The table lists Drude plasma energy, transverse speed of sound, product of resistivity and mean free path and formation energy for 17 crystals of the Cu3Au type, calculated with PBEsol in VASP 6.6.1.

| crystal | Drude plasma energy (eV) | transverse speed of sound (km/s) | resistivity × mean free path (×10⁻¹⁶ Ω m²) | formation energy (eV/atom) |
|---|---|---|---|---|
| Al3Cu | 10.6 | 3.12 | 6.1 | -0.0398 |
| Rh3Ir | 9.5 | 3.55 | 3.6 | -0.0130 |
| AlPb3 | 8.6 | 0.96 | 8.4 | 0.1624 |
| PtMo3 | 7.9 | 3.17 | 5.5 | -0.1117 |
| LiCu3 | 7.7 | 2.47 | 7.9 | -0.0124 |
| NaPb3 | 7.3 | 1.19 | 9.6 | -0.1330 |
| Cu3Au | 7.3 | 2.11 | 9.4 | -0.0492 |
| Ni3Pd | 7.0 | 3.08 | 4.3 | 0.0345 |
| AgPd3 | 6.6 | 2.20 | 6.4 | -0.0169 |
| AgPt3 | 6.6 | 2.00 | 6.7 | 0.0261 |
| CuIr3 | 6.5 | 2.55 | 5.1 | 0.2348 |
| YIn3 | 6.4 | 2.01 | 10.8 | -0.4918 |
| CoPd3 | 6.4 | 2.62 | 5.8 | 0.0614 |
| AgRh3 | 6.2 | 2.82 | 4.8 | 0.2975 |
| LiAu3 | 6.1 | 1.50 | 13.2 | -0.3653 |
| MgPd3 | 6.0 | 2.24 | 7.6 | -0.4559 |
| Cu3Rh | 4.9 | 2.22 | 8.4 | 0.0560 |

The product of resistivity and mean free path and the transverse speed of sound tend to move in opposite directions: a larger product of resistivity and mean free path mostly comes with a lower transverse speed of sound. The trend fails for YIn3 against AlPb3. Product of resistivity and mean free path: 10.8 ×10⁻¹⁶ Ω m² and 8.4 ×10⁻¹⁶ Ω m². Transverse speed of sound: 2.01 km/s and 0.96 km/s. So YIn3 has the larger product of resistivity and mean free path, yet its transverse speed of sound is higher. Rh3Ir has the highest transverse speed of sound in the table, 3.55 km/s, and AlPb3 the lowest, 0.96 km/s.